**Single layers, with calculated electron affinity, ionisation energy and minimum direct gap**

For 9 single layers we calculated the electron affinity, ionisation energy and minimum direct gap with HSE06, using the unnamed plane-wave code, and collected the results in the table below. Before these calculations, all structures had been relaxed with PBEsol.

| crystal | electron affinity (eV) | ionisation energy (eV) | minimum direct gap (eV) |
|---|---|---|---|
| SnO2 | 5.18 | 9.60 | 4.97 |
| InClO | 4.47 | 8.73 | 4.52 |
| Li3ScGa2S6 | 4.07 | 7.63 | 3.74 |
| Li3Ga2InS6 | 4.09 | 7.66 | 3.57 |
| SnS2 | 4.91 | 7.37 | 2.75 |
| HfSe2 | 4.81 | 5.97 | 2.24 |
| ZrSe2 | 5.02 | 6.04 | 1.84 |
| SnSe2 | 5.05 | 6.48 | 1.83 |
| Sc2SnTe4 | 4.41 | 5.34 | 1.48 |

As a rule, the minimum direct gap is larger where the ionisation energy is higher. This is a tendency, not a strict law. SnSe2 and HfSe2 are an example where the tendency fails: the ionisation energy of SnSe2 is higher (6.48 eV against 5.97 eV), and still its minimum direct gap, 1.83 eV, is smaller than the 2.24 eV found for HfSe2. The mean minimum direct gap is 1.97 eV among the 3 crystals that contain selenium and 3.50 eV among the others.